Below, the table shows the effective hole mass and minimum direct gap of 7 crystals of four elements, as we calculate them with PBE+U in Quantum ESPRESSO. The calculations use crystal structures that we relax beforehand with PBEsol. Unlike the other columns, the mean atomic mass is not a calculated result but follows from the formula.

```
crystal    structure  hole mass (mₑ)  minimum direct gap (eV)  mean atomic mass (u)
CuSbSeO          R3m            0.41                      1.3                    70
Si2SnCO8        Immm            1.71                      2.8                    26
NaSbSeO          R3m            1.03                      1.8                    60
TiSi2SnO8       Immm            1.61                      2.5                    29
HfSi2SnO8       Immm            1.57                      2.6                    40
ScZnAlO4         R3m            2.39                      3.7                    29
HfTiPb2O6     P4/mmm            0.45                      2.4                    74
```

At 3.7 eV, the minimum direct gap of ScZnAlO4 is the largest minimum direct gap in the table. The smallest minimum direct gap belongs to CuSbSeO, with 1.3 eV. Crystals with a larger effective hole mass tend to have a larger minimum direct gap as well. The trend breaks for NaSbSeO and HfTiPb2O6. Although the effective hole mass of NaSbSeO is larger (1.03 mₑ, compared with 0.45 mₑ for HfTiPb2O6), the minimum direct gap of NaSbSeO is smaller (1.8 eV, compared with 2.4 eV).